## Crystals that contain silicon, mean nearest-neighbour distance, density and formation energy

This table holds the calculated mean nearest-neighbour distance, density and formation energy of 10 crystals that contain silicon. The calculations were done in MACE at the MACE-MPA-0 level.

| crystal | mean nearest-neighbour distance (Å) | density (g/cm³) | formation energy (eV/atom) |
|---|---|---|---|
| SiGeC2O8 (P1) | 1.47 | 2.70 | -1.63 |
| VMnSi4 (C2/m) | 2.49 | 5.01 | -0.41 |
| Zr2SiGe (Pmmm) | 2.74 | 6.27 | -0.58 |
| ZrSiGe2O8 (C2) | 1.73 | 3.01 | -2.41 |
| Zr2SiGeO8 (I-4) | 1.80 | 5.38 | -2.94 |
| SiC2 (P3m1) | 1.70 | 3.26 | 0.31 |
| HfSi (Cmmm) | 2.71 | 9.58 | -0.44 |
| YAgSi (P-62m) | 2.80 | 6.15 | -0.61 |
| Pt5SiSb (P4/mmm) | 2.56 | 16.27 | -0.44 |
| Nb3Ir4WSi4 (Pm) | 2.48 | 12.63 | -0.75 |

On the whole, a higher density tends to come with a larger mean nearest-neighbour distance. This does not hold for Pt5SiSb and YAgSi. The density of Pt5SiSb is higher (16.27 g/cm³ against 6.15 g/cm³), but its mean nearest-neighbour distance of 2.56 Å is smaller than the 2.80 Å of YAgSi. YAgSi has the largest mean nearest-neighbour distance of all entries (2.80 Å), while SiGeC2O8 has the smallest (1.47 Å).